I ran PBEsol calculations in SIESTA 5.4.2 for 7 crystals that contain silver, and the table gives the band gap and effective electron mass that came out of them. For the structures themselves I relied on a prior relaxation with PBE. I did not calculate the mean atomic mass. It comes directly from the chemical formula. Whether all of these crystals can be made is not something these calculations reveal, and some exist only on paper.

```
crystal                    band gap (eV)  mean atomic mass (u)  electron mass (mₑ)
AgBS2 (I-42d)                       1.97                 45.70               0.372
Li3AgBrCl3 (I4mm)                   2.39                 39.37               0.376
LiTa2AgO6 (Cmmm)                    1.51                 57.27               0.402
MgAgF3 (cubic perovskite)           1.97                 37.83               0.446
Na3Ta2AgSb2O12 (R3)                 1.84                 48.71               0.470
NaTa2Ag3Sb2O12 (R3)                 1.60                 57.20               0.478
TaNbAg2O6 (C2)                      1.49                 58.56               0.721
```

I find the largest band gap for Li3AgBrCl3, 2.39 eV, and the smallest for TaNbAg2O6, 1.49 eV. A larger band gap usually goes with a lower mean atomic mass here. Li3AgBrCl3 and MgAgF3 go against this: with 2.39 eV against 1.97 eV, Li3AgBrCl3 has the larger band gap, while its mean atomic mass (39.37 u) is higher than that of MgAgF3 (37.83 u). The 4 crystals that contain tantalum have a mean band gap of 1.61 eV, the others one of 2.11 eV.